Lattice parameter a and shear modulus of crystals of space group P-3m1 that contain nitrogen

Calculated data: lattice parameter a and shear modulus of 9 crystals of space group P-3m1 that contain nitrogen. Method: PET-MAD-S 1.6. Program: UPET.

<table>
<tr><th>crystal</th><th>a (Å)</th><th>shear modulus (GPa)</th></tr>
<tr><td>WMo2N3</td><td>2.8350</td><td>176.5</td></tr>
<tr><td>ZrMoCN</td><td>3.1052</td><td>153.9</td></tr>
<tr><td>Ti3CN2</td><td>3.0205</td><td>165.6</td></tr>
<tr><td>ZrHfVN3</td><td>3.1721</td><td>137.2</td></tr>
<tr><td>Zr4Al2CN</td><td>3.2980</td><td>97.2</td></tr>
<tr><td>Ca2NF</td><td>3.4392</td><td>29.4</td></tr>
<tr><td>Sc2GaN3</td><td>3.1246</td><td>122.3</td></tr>
<tr><td>Zr3CN2</td><td>3.2787</td><td>148.3</td></tr>
<tr><td>Hf3CN2</td><td>3.2304</td><td>149.9</td></tr>
</table>

Lattice parameter a ranges from 2.8350 Å for WMo2N3 to 3.4392 Å for Ca2NF. Shear modulus and lattice parameter a tend to move in opposite directions. Where the shear modulus is higher, the lattice parameter a is mostly smaller. Compare Zr3CN2 with Sc2GaN3. Zr3CN2 has the higher shear modulus (148.3 GPa against 122.3 GPa), but its lattice parameter a is larger (3.2787 Å against 3.1246 Å). Down one group: Ti3CN2 3.0205 Å, Zr3CN2 3.2787 Å, Hf3CN2 3.2304 Å. The lattice parameter a does not change in one direction.